What follows are the calculated densities of states near the Fermi level of 7 crystals with the rock-salt structure. The method was r2SCAN, and the program was VASP 6.6.1. These calculations start from structures relaxed with PBEsol. The mean atomic mass is not a computed result. It follows directly from each formula.

| crystal | DOS within 0.2 eV of the Fermi level (states/eV per atom) | mean atomic mass (u) |
|---|---|---|
| LaSb | 0.1 | 130 |
| HfN | 0.3 | 96 |
| HfC | 0.1 | 95 |
| ZrN | 0.3 | 53 |
| FeO | 0.6 | 36 |
| TiN | 0.4 | 31 |
| NaS | 1.8 | 28 |

There is a clear tendency here. The density of states near the Fermi level is usually lower when the mean atomic mass is higher. HfN and HfC go against this tendency. HfN has the higher mean atomic mass, 96 u against 95 u. Yet its density of states near the Fermi level is higher, 0.3 states/eV per atom against 0.1 states/eV per atom.